I calculated the volume per atom, formation energy, density and maximum atomic spin moment of 8 crystals that contain iron with LDA, using VASP, and the table lists the results.

| crystal | structure | volume per atom (Å³) | formation energy (eV/atom) | density (g/cm³) | max. spin moment of an atom (μB) |
|---|---|---|---|---|---|
| Fe2B | I4/mcm | 8.23 | −0.4292 | 8.235 | 1.1 |
| Sr3Fe2O6 | I4/mmm | 12.56 | −2.5055 | 5.653 | 2.8 |
| Fe7Pd | Im-3m | 11.19 | 0.1210 | 9.226 | 2.3 |
| Fe2NiPdPt2 | Cm | 12.80 | −0.0939 | 14.417 | 2.8 |
| Fe2Co9Pt | P4/mmm | 10.51 | 0.0232 | 11.023 | 2.1 |
| Fe4Si3Pb | R3 | 12.27 | −0.1826 | 8.712 | 1.3 |
| CsLuFeO3 | Imm2 | 14.23 | −1.9690 | 8.008 | 2.4 |
| AlFeBi2O6 | I4/m | 10.44 | −1.9629 | 9.496 | 0.9 |

No crystal here exceeds the density of Fe2NiPdPt2, which is 14.417 g/cm³, and none falls below that of Sr3Fe2O6, which is 5.653 g/cm³. On the whole, the density is higher where the formation energy is higher.

Fe7Pd has a higher formation energy than Fe2NiPdPt2 (0.1210 eV/atom against −0.0939 eV/atom), yet its density is lower: 9.226 g/cm³ against 14.417 g/cm³. Among the crystals that contain oxygen, 3 in all, the density averages 7.719 g/cm³. The remaining crystals average 10.323 g/cm³.